We ran HSE06 calculations in the unnamed code for 8 silicon vacancies. The table shows the resulting gap between filled and empty levels and maximum atomic spin moment. Structure relaxation was done separately, with PBE.

\begin{tabular}{lrrrr}
\hline
crystal & crystal structure & defect & gap between filled and empty levels (eV) & max. spin moment of an atom (μB) \\
\hline
Si3SnO8 & Immm & Si vacancy (4-fold site), cell of 35 atoms & 0.0 & 0.45 \\
Si2GeN4 & I-42d & Si vacancy, cell of 27 atoms & 1.5 & 0.52 \\
SnSiO4 & P-42\_1m & Si vacancy, cell of 23 atoms & 0.4 & 0.63 \\
Si2GeSnO8 & Cmmm & Si vacancy, cell of 23 atoms & 0.5 & 0.68 \\
Si3Ge3N8 & Pm & Si vacancy (site 2 of 3), cell of 27 atoms & 0.0 & 0.69 \\
SiO2 & C222\_1 & Si vacancy, cell of 35 atoms & 3.0 & 0.75 \\
ZrHfSi2O8 & I-4 & Si vacancy (site 2 of 2), cell of 59 atoms & 2.5 & 0.76 \\
Si2GeO6 & C2 & Si vacancy, cell of 35 atoms & 2.8 & 0.84 \\
\hline
\end{tabular}

The maximum atomic spin moment tends to follow the gap between filled and empty levels. Higher values of one mostly come with higher values of the other. The Si vacancy in Si2GeN4 breaks the pattern when set beside the Si vacancy in Si3Ge3N8. Its gap between filled and empty levels is larger (1.5 eV against 0.0 eV). Its maximum atomic spin moment, however, is smaller (0.52 μB against 0.69 μB). The 3 crystals that contain tin have a mean maximum atomic spin moment of 0.59 μB. The others average 0.71 μB.